**Table of lattice parameter a and maximum zone-centre phonon frequency without LO shift for crystals of space group P4_2/mnm**

This table covers lattice parameter a and maximum zone-centre phonon frequency without LO shift for 7 crystals of space group P4_2/mnm. The numbers come from calculations. They were run in UPET with PET-MAD-S 1.6.

\begin{tabular}{lrr}
\hline
crystal & a (Å) & max. phonon at Γ, no LO shift (cm⁻¹) \\
\hline
HfO2 & 4.824 & 799.3 \\
TiO2 & 4.598 & 781.5 \\
Li2TiF6 & 4.618 & 695.2 \\
BeO & 4.602 & 994.8 \\
SiO2 & 4.187 & 931.0 \\
CdO & 6.101 & 499.0 \\
ZrO2 & 4.868 & 774.0 \\
\hline
\end{tabular}

The top value of the maximum zone-centre phonon frequency without LO shift belongs to BeO: 994.8 cm⁻¹. The bottom value belongs to CdO: 499.0 cm⁻¹. Compare the maximum zone-centre phonon frequency without LO shift with the lattice parameter a. Crystals with a higher maximum zone-centre phonon frequency without LO shift mostly have a smaller lattice parameter a. This is a tendency, not a rule.

Not every pair fits. HfO2 has the higher maximum zone-centre phonon frequency without LO shift, 799.3 cm⁻¹ compared with 781.5 cm⁻¹ for TiO2. Its lattice parameter a, 4.824 Å, is larger than the 4.598 Å of TiO2. Here the maximum zone-centre phonon frequency without LO shift goes up and down: TiO2 781.5 cm⁻¹, ZrO2 774.0 cm⁻¹, HfO2 799.3 cm⁻¹. The only change is one element, going down its group.